Calculated formation energy, volume per atom, band gap and density of 13 crystals that contain fluorine. Method PBE, program SIESTA.

```
crystal	structure	formation energy (eV/atom)	volume per atom (Å³)	band gap (eV)	density (g/cm³)
CaF2	fluorite	-4.11	13.9	7.177	3.11
Mg3CdF8	P2/m	-3.26	12.7	4.719	3.67
KAuF4	I4/mcm	-1.84	18.0	2.105	4.80
MgSc2N2F2	F-43m	-2.40	13.6	2.062	3.14
TaO2F	P4/mmm	-2.95	15.5	1.401	6.23
ZrVF6	Fm-3m	-3.49	17.0	1.164	3.13
PdF4	I4_1md	-1.23	13.3	0.582	4.57
NbSbF	R3m	-1.03	21.0	0.000	6.16
W2F5	P4/mmm	-1.34	18.5	0.000	5.95
Ba2FeNiF8	Cm	-3.03	15.4	0.000	4.86
PdF2	rutile	-1.16	14.1	0.000	5.67
Y3SiGeF	Pmm2	-1.27	23.8	0.000	4.49
Ni2PF	P3m1	-0.57	12.6	0.000	5.53
```

Crystals with a higher formation energy mostly have a smaller band gap. PdF4 and Ba2FeNiF8 go against this. PdF4 has the higher formation energy (-1.23 eV/atom against -3.03 eV/atom) but a larger band gap (0.582 eV against 0.000 eV). A further exception: although the formation energy of KAuF4 (-1.84 eV/atom) is higher than that of ZrVF6 (-3.49 eV/atom), the band gap of KAuF4 (2.105 eV) is larger than that of ZrVF6 (1.164 eV).